Young's modulus, elastic constant C11 and minimum optical phonon frequency of crystals of three elements

Below are Young's modulus, elastic constant C11 and minimum optical phonon frequency for 9 crystals of three elements. Every value is a calculated result. The calculations used PET-OMAD-S and were run in UPET 0.3.1.

| crystal | Young's modulus (GPa) | C11 (GPa) | min. optical phonon at Γ (cm⁻¹) |
|---|---|---|---|
| Hf3TiN4 (P4/mmm) | 386.5 | 457 | 100 |
| ZnRu2Si (P4/mmm) | 248.9 | 329 | 110 |
| HfSiS (P4/nmm) | 215.1 | 243 | 98 |
| Ga2CS (P3m1) | 138.7 | 210 | 104 |
| ZrPdSi (half-Heusler) | 141.7 | 194 | 225 |
| ZrGaNi2 (Heusler) | 72.7 | 188 | 102 |
| YScN2 (R3m) | 100.6 | 184 | 118 |
| TiZnAg2 (Heusler) | 89.3 | 130 | 118 |
| In3Au2Sb (R3m) | 20.5 | 82 | 22 |

The elastic constant C11 ranges from 82 GPa for In3Au2Sb to 457 GPa for Hf3TiN4. The elastic constant C11 and the Young's modulus mostly rise together. Where the elastic constant C11 is higher, the Young's modulus is usually higher too. Ga2CS and ZrPdSi are an example of an exception. Although the elastic constant C11 of Ga2CS is higher, at 210 GPa against 194 GPa, its Young's modulus is lower, at 138.7 GPa against 141.7 GPa.